This entry collects volume per atom, minimum optical phonon frequency and elastic constant C44 of 7 crystals of space group R3m. We calculated everything with LDA, using CP2K. The mean atomic mass is not a calculated result. It follows directly from the formula.

```
crystal	mean atomic mass (u)	volume per atom (Å³)	min. optical phonon at Γ (cm⁻¹)	C44 (GPa)
AlAsPN	37	16.0	121.0	54
Al7AsP6	32	20.3	51.8	43
GeAs2Te3S	91	24.5	34.9	34
AlInAs2	73	24.9	54.6	30
SbAsTeSe2	96	25.2	59.3	43
In2GeTe3S	102	26.4	34.5	19
SbAsTe2Se	106	27.4	52.8	28
```

There is a general tendency for a higher elastic constant C44 to come with a smaller volume per atom. Compare SbAsTeSe2 with GeAs2Te3S: elastic constant C44 is 43 GPa and 34 GPa, volume per atom is 25.2 Å³ and 24.5 Å³. So SbAsTeSe2 has the higher elastic constant C44 but the larger volume per atom. AlAsPN comes out with the highest elastic constant C44, 54 GPa. The lowest elastic constant C44 belongs to In2GeTe3S, at 19 GPa. Splitting the table: the 4 crystals that contain tellurium average 31 GPa in elastic constant C44, the rest 42 GPa.